### Data set of surface energy relative to the bulk and H2 and band gap for films with (11-20) faces

The surface energy relative to the bulk and H2 and band gap given here for 8 films with (11-20) faces were obtained by calculation, using PBEsol as implemented in GPAW.

<table>
<tr><th>crystal</th><th>crystal structure</th><th>film</th><th>surface energy against bulk and H2 (J/m²)</th><th>band gap (eV)</th></tr>
<tr><td>Ge(11-20)</td><td>R-3</td><td>16.0 Å, H-capped</td><td>0.5</td><td>0.0</td></tr>
<tr><td>GeSn(11-20)</td><td>R-3m</td><td>6.5 Å, H-capped</td><td>0.3</td><td>0.8</td></tr>
<tr><td>Si3GeSn2(11-20)</td><td>P3m1</td><td>6.1 Å, H-capped</td><td>0.1</td><td>1.3</td></tr>
<tr><td>SiGe(11-20)</td><td>R-3m</td><td>5.9 Å, H-capped</td><td>0.3</td><td>1.4</td></tr>
<tr><td>SiGeSn2(11-20)</td><td>P3m1</td><td>4.2 Å, H-capped</td><td>0.2</td><td>2.2</td></tr>
<tr><td>SiSn3(11-20)</td><td>P3m1</td><td>4.4 Å, H-capped</td><td>0.3</td><td>2.2</td></tr>
<tr><td>SnC(11-20)</td><td>wurtzite</td><td>7.1 Å, H-capped</td><td>-0.2</td><td>2.6</td></tr>
<tr><td>SiC(11-20)</td><td>wurtzite</td><td>7.7 Å, H-capped</td><td>0.0</td><td>2.9</td></tr>
</table>

The surface energy relative to the bulk and H2 ranges from -0.2 J/m² for SnC(11-20) to 0.5 J/m² for Ge(11-20). As a general tendency, the band gap is smaller where the surface energy relative to the bulk and H2 is higher.

SiSn3(11-20) and Si3GeSn2(11-20) go against this tendency. The surface energy relative to the bulk and H2 of SiSn3(11-20) (0.3 J/m²) is higher than that of Si3GeSn2(11-20) (0.1 J/m²), yet its band gap (2.2 eV) is larger than the band gap of Si3GeSn2(11-20) (1.3 eV). The mean surface energy relative to the bulk and H2 is 0.3 J/m² for the 5 crystals that contain germanium and 0.0 J/m² for all the others.